**Calculated Young's modulus, elastic constant C44 and band gap of crystals of space group P-4m2**

Calculated values of Young's modulus, elastic constant C44 and band gap are given below for 7 crystals of space group P-4m2. All were obtained with r2SCAN using the unnamed plane-wave code.

| crystal | Young's modulus (GPa) | C44 (GPa) | band gap (eV) |
|---|---|---|---|
| MgCdS2 | 51.4 | 28.3 | 2.6 |
| La2O3 | 100.6 | 23.2 | 2.5 |
| AlInP2 | 106.5 | 54.2 | 1.9 |
| AlGa3Sb4 | 84.8 | 42.8 | 0.7 |
| Si3Sn | 128.7 | 62.8 | 0.4 |
| CuInS2 | 72.7 | 36.7 | 0.3 |
| TaSiC2 | 187.5 | 77.4 | 0.0 |

- Where the elastic constant C44 is higher, the band gap is, as a rule, smaller.
- Against this trend, the band gap of AlInP2 (1.9 eV) is larger than that of CuInS2 (0.3 eV), even though the elastic constant C44 of AlInP2 (54.2 GPa) is higher than that of CuInS2 (36.7 GPa).
- The largest band gap in the table is found for MgCdS2 (2.6 eV), the smallest for TaSiC2 (0.0 eV).